Here we look at 15 crystals of three elements. Their bulk modulus and transverse speed of sound, as listed below, are results of calculations with PET-OMAD-S, performed in UPET 0.3.1.

| crystal | structure | bulk modulus (GPa) | transverse speed of sound (km/s) |
|---|---|---|---|
| WSi3O8 | Cmmm | 276 | 5.048 |
| BaTiO3 | cubic perovskite | 171 | 4.227 |
| TaNbN2 | Amm2 | 307 | 4.079 |
| HfTiSi4 | Amm2 | 133 | 3.875 |
| Ta5NbN6 | P-6 | 290 | 3.641 |
| Al2W3Mo3 | R32 | 237 | 3.265 |
| ScAl2Ni3 | P-3m1 | 140 | 3.022 |
| HfNb3C4 | P-43m | 193 | 2.785 |
| Nb6IrSn | Pm-3 | 178 | 2.616 |
| Zn3CuS4 | P-43m | 78 | 2.338 |
| TaNbSe3 | Pm | 86 | 2.227 |
| HfPt3Si4 | Pm | 165 | 2.009 |
| RbLiSe | P4/nmm | 23 | 1.984 |
| K3SbS3 | R3c | 16 | 1.941 |
| In3Te2S | P-3m1 | 50 | 1.614 |

Broadly speaking, the bulk modulus increases with the transverse speed of sound in this set, so that a higher transverse speed of sound generally means a higher bulk modulus. Not every crystal fits this picture. For HfTiSi4 the transverse speed of sound is 3.875 km/s, which is higher than the 2.785 km/s of HfNb3C4, but for HfNb3C4 the bulk modulus is 193 GPa, and that of HfTiSi4, 133 GPa, is lower. Another exception is found when BaTiO3 is compared with Ta5NbN6. The transverse speed of sound of BaTiO3 is higher, at 4.227 km/s compared with 3.641 km/s for Ta5NbN6, but its bulk modulus of 171 GPa is lower than the value of 290 GPa for Ta5NbN6.